**Calculated values of mean nearest-neighbour distance and density, crystals that contain oxygen**

The following 8 crystals that contain oxygen were calculated with MACE-MPA-0+D3(BJ) in MACE. The table gives their mean nearest-neighbour distance and density. Mean atomic masses are taken from the chemical formulas, not from the calculations.

| crystal | structure | mean atomic mass (u) | mean nearest-neighbour distance (Å) | density (g/cm³) |
|---|---|---|---|---|
| NaBH8O7 | P-1 | 9 | 1.1546 | 1.737 |
| ZrSi2SnO8 | P3m1 | 33 | 1.7456 | 2.422 |
| GaPO4 | P3_121 | 27 | 1.5934 | 3.501 |
| TiVO4 | Pmn2_1 | 27 | 1.8901 | 3.934 |
| Sr2ZrTiO6 | Fm-3m | 41 | 2.1514 | 5.154 |
| TaSbO5 | Pmmm | 55 | 1.9505 | 6.441 |
| ZrSnO4 | I4_1/a | 46 | 2.0284 | 6.459 |
| Ba2HfTiO6 | P4mm | 60 | 2.1501 | 7.136 |

At 2.1514 Å, the mean nearest-neighbour distance of Sr2ZrTiO6 is the largest in the set. The mean nearest-neighbour distance of NaBH8O7, 1.1546 Å, is the smallest. Ranked by density, the crystals largely follow the same ranking in mean nearest-neighbour distance, but the match is not exact. ZrSnO4 is an exception to this: its density is higher than that of Sr2ZrTiO6 (6.459 g/cm³ against 5.154 g/cm³), yet its mean nearest-neighbour distance is smaller (2.0284 Å against 2.1514 Å).

These calculations do not establish that every crystal listed can be made. Some are known only on paper.